This table gives calculated values of volume per atom, band gap on the k-point mesh and net spin moment per atom for 13 crystals of three elements. The calculations were done with PBE+U in VASP. A gap below 0.1 eV counts as zero. The mean atomic mass is fixed by the formula alone, so it does not depend on the calculations.

| crystal | structure | volume per atom (Å³) | gap on the k-point mesh (eV) | net moment per atom (μB) | mean atomic mass (u) |
|---|---|---|---|---|---|
| EuSi2Sn2 | P4_2mc | 27.8 | 0.0 | 0.00 | 89.11 |
| Cs2Fe2O3 | I2_13 | 25.1 | 2.1 | 0.00 | 60.79 |
| Li4EuPt | Pmma | 20.7 | 0.0 | 0.00 | 62.47 |
| Eu2Al8Fe | P4/mmm | 19.2 | 0.0 | 0.00 | 52.33 |
| GdRe6Sn6 | P6/mmm | 19.2 | 0.0 | 0.54 | 152.83 |
| GdCuO2 | Ibam | 14.1 | 0.0 | 0.00 | 63.20 |
| GdNi5Ge | P6_3/mmc | 13.6 | 0.0 | 0.96 | 74.76 |
| BaVO3 | P1 | 13.6 | 0.8 | 0.20 | 47.25 |
| MnIn2O5 | Cmc2_1 | 13.5 | 0.3 | 0.38 | 45.57 |
| Gd2Co15Ni2 | R-3m | 12.8 | 0.0 | 0.47 | 69.26 |
| Eu3CrB7 | Cmcm | 12.7 | 0.0 | 1.78 | 53.05 |
| CrCuF4 | I4_1md | 12.5 | 0.2 | 0.50 | 31.92 |
| Li2MnO3 | C2/m | 8.6 | 2.0 | 0.50 | 19.47 |

Broadly speaking, where the volume per atom is larger, the net spin moment per atom is smaller. Compare GdRe6Sn6 with MnIn2O5. Although GdRe6Sn6 has the larger volume per atom of the two (19.2 Å³ and 13.5 Å³), its net spin moment per atom of 0.54 μB is larger than the 0.38 μB of MnIn2O5. Comparing GdNi5Ge with Gd2Co15Ni2 gives another counter-example. Of the two, GdNi5Ge has the larger volume per atom, 13.6 Å³ rather than 12.8 Å³, and yet the net spin moment per atom of GdNi5Ge, 0.96 μB, is larger than the 0.47 μB found for Gd2Co15Ni2. The mean volume per atom is 20.1 Å³ for the 4 crystals that contain europium, and 14.8 Å³ for those that do not. Of the crystals in the table, EuSi2Sn2 has the largest volume per atom, at 27.8 Å³, and Li2MnO3 has the smallest, at 8.6 Å³.